# Calculated density, formation energy, band gap and volume per atom for crystals of space group Imm2 that contain arsenic

The following table gives calculated values of density, formation energy, band gap and volume per atom for 9 crystals of space group Imm2 that contain arsenic. All calculations used r2SCAN and were run in VASP.

```
crystal	density (g/cm³)	formation energy (eV/atom)	band gap (eV)	volume per atom (Å³)
GaSb2AsP2	4.7	0.190	0.000	26.317
SbAsTe2Se	6.2	0.104	0.000	28.506
GaIn4Sb4As	5.6	-0.244	0.000	32.517
Al2BAs3	4.1	-0.316	1.076	19.612
Ga2InSbAs2	5.5	-0.326	0.000	26.603
Ga5As4N	5.5	-0.358	0.000	20.083
CsLaAs	5.3	-0.539	0.000	36.546
Al5As4P	3.5	-0.652	1.760	22.361
LaYRh2As2	7.7	-1.254	0.000	20.979
```

Crystals with a larger band gap tend to have a lower density. The density is highest for LaYRh2As2 and lowest for Al5As4P, at 7.7 g/cm³ and 3.5 g/cm³ respectively.